For 14 crystals of four elements, the maximum atomic spin moment and formation energy were calculated with PBE+U using VASP. The results are given in the table below. The mean atomic mass was not calculated but followed directly from the formula of each crystal.

```
crystal              max. spin moment of an atom (μB)  formation energy (eV/atom)  mean atomic mass (u)
LiAl2Co3O8 (R3m)                                 0.00                       -2.22                  26.1
Sr5Cr3Co2O14 (P1)                                3.11                       -2.43                  39.0
SrTa2Ni2O9 (Cmc2_1)                              1.54                       -2.46                  50.8
BaNi2AgF7 (Imma)                                 1.84                       -2.63                  45.1
K2LiMnF6 (I4/mmm)                                3.81                       -3.03                  25.4
YV4Mn3O12 (C2/m)                                 4.59                       -2.51                  32.5
Li4Mn3BiO8 (R-3m)                                4.37                       -1.95                  33.1
Sr3V2ReO9 (C2)                                   1.70                       -2.80                  46.3
TiMnTlF7 (Cmcm)                                  4.68                       -3.18                  44.0
ZnFeCuF6 (P4_2nm)                                3.93                       -2.33                  33.2
NaTiCoO4 (Pnma)                                  0.00                       -2.40                  27.7
K3LuV2O8 (P-3m1)                                 0.00                       -2.75                  37.3
K2LiMn3F12 (C2/m)                                3.83                       -2.93                  26.6
VFe2CoO6 (P-1)                                   4.24                       -1.75                  31.8
```

The data gave no indication that the formation energy and the maximum atomic spin moment were related. With -2.43 eV/atom and -2.40 eV/atom, Sr5Cr3Co2O14 and NaTiCoO4 hardly differed in formation energy. Their maximum atomic spin moment, however, was 3.11 μB and 0.00 μB.